VASP calculations at the PBE level gave the density, band gap and lattice parameter a of 6 crystals of space group Pnma that contain bromine shown in the table.

```
crystal  density (g/cm³)  band gap (eV)  a (Å)
CsSrBr3             3.61            4.5   8.55
BaBr2               4.64            4.4   8.36
TlPbBr3             5.95            2.7   9.53
Zn2BrN              4.96            2.0   6.28
LaSeBr              5.86            1.6   7.83
LaTeBr              6.23            0.7   8.20
```

Crystals with a higher density mostly have a smaller band gap. The trend is broken by TlPbBr3 and Zn2BrN. With 5.95 g/cm³, TlPbBr3 has a higher density than Zn2BrN with 4.96 g/cm³, but the band gap of TlPbBr3 (2.7 eV) is larger than that of Zn2BrN (2.0 eV). The band gap is largest for CsSrBr3 (4.5 eV) and smallest for LaTeBr (0.7 eV).